For 10 crystals that contain molybdenum, the volume per atom, density of states near the Fermi level and formation energy were calculated with TPSS in VASP 6.6.1. The results are listed in the table below. The mean atomic masses are determined by the formulas, not by the calculations.

| crystal | structure | volume per atom (Å³) | mean atomic mass (u) | DOS within 0.2 eV of the Fermi level (states/eV per atom) | formation energy (eV/atom) |
|---|---|---|---|---|---|
| MoSi2C3 | P3m1 | 11.22 | 31 | 0.3 | 0.05 |
| MoO2 | P4_2/mnm | 11.11 | 43 | 0.3 | −1.86 |
| HfMoN | P3m1 | 13.72 | 96 | 0.3 | −0.81 |
| Li5MoAs2N | P4/mmm | 13.67 | 33 | 0.4 | −0.49 |
| TiMoC | P3m1 | 12.52 | 52 | 0.6 | −0.52 |
| AgMo3 | Cu3Au type | 15.71 | 99 | 0.6 | 0.40 |
| CrMoN2 | P-3m1 | 9.12 | 44 | 0.7 | −0.46 |
| TiMoGe | P3m1 | 16.41 | 72 | 0.7 | −0.04 |
| ZrTiIrMo | F-43m | 16.42 | 107 | 0.8 | −0.54 |
| NbMo3 | Cu3Au type | 16.54 | 95 | 1.6 | 0.45 |

The volume per atom is largest for NbMo3 (16.54 Å³) and smallest for CrMoN2 (9.12 Å³). There is a general tendency for the mean atomic mass to be higher where the volume per atom is larger. The tendency does not hold for MoSi2C3 and CrMoN2. The volume per atom of MoSi2C3, 11.22 Å³, is larger than that of CrMoN2, 9.12 Å³, but its mean atomic mass, 31 u, is lower than the 44 u of CrMoN2. A further case is given by TiMoGe, whose volume per atom is 16.41 Å³ and thus larger than that of HfMoN (13.72 Å³). Its mean atomic mass, however, is lower: 72 u for TiMoGe against 96 u for HfMoN. The volume per atom hardly differs between TiMoGe and ZrTiIrMo, 16.41 Å³ against 16.42 Å³, whereas the mean atomic mass differs clearly, 72 u against 107 u.